# Exercise: density and effective electron mass of crystals that contain fluorine

The table lists 6 crystals that contain fluorine together with their density and effective electron mass. All values were calculated with PBEsol in VASP.

```
crystal	structure	density (g/cm³)	electron mass (mₑ)
Lu2YF9	P-3m1	6.214	0.5
SrIF	P4/nmm	4.946	0.4
Cs2HF	R-3m	4.194	0.5
Mg3CdH2F6	C2/m	3.457	1.5
Sc2Cl3F3	P-6m2	3.446	1.5
Na2MnF4	I4/mmm	2.941	0.6
```

Next we compare the effective electron mass with the density. Crystals with a larger effective electron mass mostly have a lower density. An example against the trend is Mg3CdH2F6 compared with Na2MnF4. With 1.5 mₑ against 0.6 mₑ, Mg3CdH2F6 has the larger effective electron mass. Its density, however, is higher: 3.457 g/cm³ against 2.941 g/cm³. The highest density in the table belongs to Lu2YF9, at 6.214 g/cm³. The lowest belongs to Na2MnF4, at 2.941 g/cm³.